Using SevenNet at the SevenNet-l3i5 level, we calculated the elastic constant C12, volume per atom and Debye temperature of 10 crystals of space group P-43m. The values are listed below.

| crystal | C12 (GPa) | volume per atom (Å³) | elastic Debye temperature (K) |
|---|---|---|---|
| Ti3SiC4 | 148.1 | 12.65 | 436.42 |
| CaZn3O4 | 98.9 | 13.60 | 345.27 |
| Zr3SiC4 | 123.1 | 15.31 | 381.80 |
| FeCu3S4 | 24.4 | 19.20 | 209.49 |
| Be3CdTe4 | 34.3 | 26.23 | 230.06 |
| Na3CaLuSe4 | 23.5 | 30.67 | 188.36 |
| Zn3CdTe4 | 35.3 | 31.19 | 188.54 |
| Na3CaLaSe4 | 29.9 | 32.85 | 187.93 |
| Rb4MoS4 | 6.4 | 34.99 | 105.74 |
| AlIn3Bi4 | 28.7 | 38.88 | 115.75 |

At the top of the range for elastic constant C12 is Ti3SiC4, with 148.1 GPa. At the bottom is Rb4MoS4, with 6.4 GPa. On the whole, the elastic constant C12 is higher where the Debye temperature is higher. The trend does not hold everywhere. Compare FeCu3S4 and Na3CaLaSe4, with a Debye temperature of 209.49 K and 187.93 K respectively. Although FeCu3S4 has the higher Debye temperature, its elastic constant C12 of 24.4 GPa is lower than the 29.9 GPa found for Na3CaLaSe4.